Below are 18 films with (100) faces with their mean nearest-neighbour distance, work function and surface energy, each calculated with PBEsol using GPAW.

| crystal | crystal structure | film | mean nearest-neighbour distance (Å) | work function (eV) | surface energy (J/m²) |
|---|---|---|---|---|---|
| GeC3(100) | Imm2 | 5.7 Å | 1.5707 | 5.12 | 0.7 |
| YNi2B2C(100) | I4/mmm | 3.5 Å | 1.7987 | 4.40 | 2.4 |
| FeS2(100) | Pnnm | 6.6 Å | 2.1386 | 4.85 | 2.2 |
| Be3Ni(100) | I4/mmm | 6.3 Å | 2.1659 | 4.76 | 2.6 |
| V2SeS(100) | Pmmn | 6.4 Å | 2.2883 | 4.39 | 1.1 |
| CoPdSiGe(100) | P2_1 | 4.7 Å | 2.3277 | 4.76 | 1.1 |
| CuSbS2(100) | Pmn2_1 | 5.8 Å | 2.3655 | 4.29 | 0.3 |
| CuSe2(100) | Pnnm | 12.4 Å | 2.3863 | 5.02 | 0.5 |
| CoIrGe2(100) | P2_1 | 4.7 Å | 2.3935 | 4.64 | 1.3 |
| NbAsP(100) | C2/m | 11.9 Å | 2.4466 | 3.78 | 2.4 |
| Ba2Ni5Ge4(100) | C2/m | 10.8 Å | 2.4807 | 3.04 | 1.1 |
| Cu2Sb(100) | P4/nmm | 5.9 Å | 2.5126 | 4.62 | 1.1 |
| HfVSi(100) | P4/nmm | 7.2 Å | 2.5479 | 4.19 | 2.8 |
| LaIrGe3(100) | I4mm | 6.6 Å | 2.5681 | 4.13 | 1.2 |
| NbGa3(100) | I4/mmm | 3.8 Å | 2.5860 | 4.02 | 1.8 |
| Lu2InPd2(100) | P4/mbm | 7.6 Å | 2.7860 | 3.45 | 1.5 |
| SrAl4(100) | I4/mmm | 8.8 Å | 2.7941 | 3.79 | 0.9 |
| In4Au(100) | C2/m | 6.0 Å | 2.8405 | 4.02 | 0.5 |

The surface energy ranges from 0.3 J/m² for CuSbS2(100) to 2.8 J/m² for HfVSi(100). Knowing the mean nearest-neighbour distance of a crystal here says little about its surface energy. A similar mean nearest-neighbour distance does not mean a similar surface energy: Cu2Sb(100) has 2.5126 Å and 1.1 J/m², HfVSi(100) has 2.5479 Å and 2.8 J/m².